**Calculated transverse speed of sound and longitudinal speed of sound for crystals of space group P3m1**

I ran PET-OMAD-S calculations in UPET for 9 crystals of space group P3m1. The table gives their transverse speed of sound and longitudinal speed of sound. Mean atomic mass needs no calculation here. The formula alone gives it.

```
crystal    transverse speed of sound (km/s)  longitudinal speed of sound (km/s)  mean atomic mass (u)
AlB5N6                                8.255                               13.54                 13.76
B8P7N                                 7.058                               11.16                 19.83
Si3Ge                                 3.888                                6.79                 39.22
HfNbCN                                3.648                                6.46                 74.35
AlB2SbAs2                             3.314                                5.73                 53.37
Zn2TeS                                2.255                                4.27                 72.60
Zn3CdSe4                              2.063                                4.03                 78.05
GaInSbAs                              1.957                                3.71                 95.31
Ge3Pb                                 1.683                                3.30                106.27
```

If you sort the table by longitudinal speed of sound, it is also sorted by transverse speed of sound. This holds for every crystal. AlB5N6 has the highest transverse speed of sound in the table, at 8.255 km/s. Ge3Pb has the lowest, at 1.683 km/s.